Minimum direct gap, mean nearest-neighbour distance, ionisation energy and surface energy for films that contain zinc

This table holds calculated minimum direct gap, mean nearest-neighbour distance, ionisation energy and surface energy for 11 films that contain zinc. The method is PBE, and the program is VASP.

| crystal | crystal structure | film | minimum direct gap (eV) | mean nearest-neighbour distance (Å) | ionisation energy (eV) | surface energy (J/m²) |
|---|---|---|---|---|---|---|
| LiZnSb(10-10) | P6_3mc | 11.6 Å | 0.6 | 2.657 | 4.16 | 0.703 |
| CaZn2Sb2(11-20) | P-3m1 | 9.0 Å | 0.8 | 2.782 | 4.03 | 0.429 |
| ZnCdO2(11-20) | P3m1 | 6.9 Å | 0.9 | 1.994 | 5.82 | 0.619 |
| ZnHgTeS(11-20) | R3m | 8.6 Å | 1.0 | 2.441 | 5.47 | 0.171 |
| ZnBi(010) | Pbca | 4.1 Å | 1.0 | 2.642 | 4.27 | 0.190 |
| ZnAlInS4(11-20) | R3m | 7.9 Å | 1.5 | 2.333 | 5.83 | 0.314 |
| Zn2CdS3(100) | Cmc2_1 | 17.8 Å | 2.0 | 2.365 | 6.18 | 0.338 |
| Mg5ZnO6(10-10) | P31m | 5.0 Å | 2.4 | 1.933 | 5.27 | 1.358 |
| ZnS(11-20) | P6_3mc | 7.7 Å | 2.6 | 2.292 | 6.20 | 0.380 |
| Mg3ZnO4(100) | I4/mmm | 10.7 Å | 2.8 | 2.116 | 4.75 | 0.808 |
| ZnBeO2(110) | I-42d | 6.1 Å | 2.9 | 1.675 | 6.21 | 1.024 |

By and large, the crystals with the larger mean nearest-neighbour distance are those with the smaller minimum direct gap. Compare Zn2CdS3(100) with ZnCdO2(11-20). With 2.365 Å, Zn2CdS3(100) has the larger mean nearest-neighbour distance (against 1.994 Å), yet its minimum direct gap of 2.0 eV is larger than the 0.9 eV of ZnCdO2(11-20). Minimum direct gap ranges from 0.6 eV for LiZnSb(10-10) to 2.9 eV for ZnBeO2(110).